Results for elemental crystals: longitudinal speed of sound and density of states near the Fermi level

Calculations with optB88-vdW in SIESTA yield the longitudinal speed of sound and density of states near the Fermi level of the 8 elemental crystals in the table.

| crystal | structure | longitudinal speed of sound (km/s) | DOS within 0.2 eV of the Fermi level (states/eV per atom) |
|---|---|---|---|
| Ru | fcc | 6.74 | 1.1 |
| Cd | R-3m | 2.68 | 0.3 |
| Pt | fcc | 3.84 | 1.9 |
| Au | fcc | 3.16 | 0.3 |
| Cu | hcp | 4.94 | 0.3 |
| Pm | fcc | 3.13 | 1.4 |
| Pd | fcc | 4.44 | 2.2 |
| La | fcc | 2.77 | 1.8 |

Across these crystals, the longitudinal speed of sound gives no clear indication of the density of states near the Fermi level.